**Films with (110) faces, electron affinity, surface energy, ionisation energy and band gap**

This entry lists 8 films with (110) faces together with their electron affinity, surface energy, ionisation energy and band gap, which I obtained from PBE+D4 calculations in CP2K.

| crystal | crystal structure | film | electron affinity (eV) | surface energy (J/m²) | ionisation energy (eV) | band gap (eV) |
|---|---|---|---|---|---|---|
| KCl(110) | CsCl type | 10.9 Å | 1.21 | 0.266 | 5.4 | 4.23 |
| RbH(110) | rock salt | 8.4 Å | 0.78 | 0.327 | 3.1 | 2.33 |
| SrCaSbI(110) | P4/mmm | 9.9 Å | 3.06 | 0.375 | 3.5 | 0.48 |
| CaSO4(110) | F-43m | 9.0 Å | 2.63 | 0.428 | 6.6 | 3.92 |
| CdSe(110) | zinc blende | 6.5 Å | 4.13 | 0.471 | 5.6 | 1.51 |
| SrH2(110) | fluorite | 10.4 Å | 1.77 | 0.628 | 3.2 | 1.38 |
| LiH(110) | rock salt | 4.2 Å | 1.22 | 0.955 | 4.0 | 2.79 |
| GaP(110) | zinc blende | 5.8 Å | 4.91 | 1.136 | 5.3 | 0.42 |

- Where the electron affinity is larger, the band gap tends to be smaller, with some exceptions.
- Compare CaSO4(110) with RbH(110): the first has the larger electron affinity (2.63 eV against 0.78 eV) and still the larger band gap (3.92 eV against 2.33 eV).
- For the 3 entries that contain hydrogen, the mean electron affinity comes to 1.26 eV, compared with 3.19 eV for all others.